Computed shear modulus and elastic constant C11 of crystals of space group R3 that contain sulfur

Here are the calculated shear modulus and elastic constant C11 for 10 crystals of space group R3 that contain sulfur, obtained with MACE-MPA-0 in MACE. Unlike the other columns, the mean atomic mass follows directly from the formula.

```
crystal	shear modulus (GPa)	mean atomic mass (u)	C11 (GPa)
Ni3SO6	96.7	30.4	384.9
Ni4Sb3S5	45.4	63.4	138.6
Sc2AlGaS6	31.8	37.9	128.2
MgZn5S6	28.4	45.3	107.0
AlGa3S6	23.3	42.9	141.1
InSnPS6	20.9	50.8	95.3
Al2In2S3O3	19.2	42.8	158.9
Mg2TiGeS6	18.8	36.1	100.0
Mg6TeSeS4	14.8	40.1	69.8
LiCuBi2S6	12.9	68.1	79.9
```

As a tendency, a higher elastic constant C11 goes with a higher shear modulus. Compare Al2In2S3O3 with Sc2AlGaS6: elastic constant C11 158.9 GPa against 128.2 GPa, shear modulus 19.2 GPa against 31.8 GPa. The elastic constant C11 of Al2In2S3O3 is higher, and still its shear modulus is lower. The shear modulus is highest for Ni3SO6 (96.7 GPa) and lowest for LiCuBi2S6 (12.9 GPa).